Listed below are 11 nitrogen vacancies in crystals that contain nitrogen with their maximum shift of a host atom and outward shift of the neighbours, all calculated with PBEsol in VASP 6.6.1.

```
crystal    crystal structure                                               defect  max. shift of a host atom (Å)  mean outward shift of neighbours (Å)
TaNb2N3                P-6m2           N vacancy (next to 6 Nb), cell of 23 atoms                            0.0                                 0.012
Zr3Si3N8                  R3           N vacancy (next to 2 Si), cell of 27 atoms                            0.3                                 0.078
Ge3Sn3N8                 P-6  N vacancy (next to 2 Ge and 1 Sn), cell of 27 atoms                            0.5                                -0.141
Ge3N4                   P31c            N vacancy (site 4 of 4), cell of 27 atoms                            0.1                                -0.092
Al2GaN3                 P3m1  N vacancy (next to 1 Al and 3 Ga), cell of 23 atoms                            0.1                                -0.067
ScN                rock salt                          N vacancy, cell of 53 atoms                            0.1                                 0.084
Sn3N4                   P31c            N vacancy (site 4 of 4), cell of 27 atoms                            0.1                                -0.096
Al4GaInN6               P3m1            N vacancy (site 2 of 6), cell of 35 atoms                            0.1                                 0.017
Si2GeN4                   Pm            N vacancy (site 7 of 8), cell of 27 atoms                            0.2                                -0.129
ZnSnN2                 P-6m2  N vacancy (next to 2 Sn and 3 Zn), cell of 31 atoms                            0.8                                 0.048
Nb2MoN3                P-6m2  N vacancy (next to 3 Mo and 3 Nb), cell of 23 atoms                            0.1                                 0.002
```

At 0.084 Å, the outward shift of the neighbours of the N vacancy in ScN is the largest listed. The N vacancy in Ge3Sn3N8 sits at the other end with -0.141 Å. No clear relation between maximum shift of a host atom and outward shift of the neighbours appears in this table. Crystals that contain germanium, 3 in all, reach a mean outward shift of the neighbours of -0.121 Å. The remaining ones come to 0.010 Å.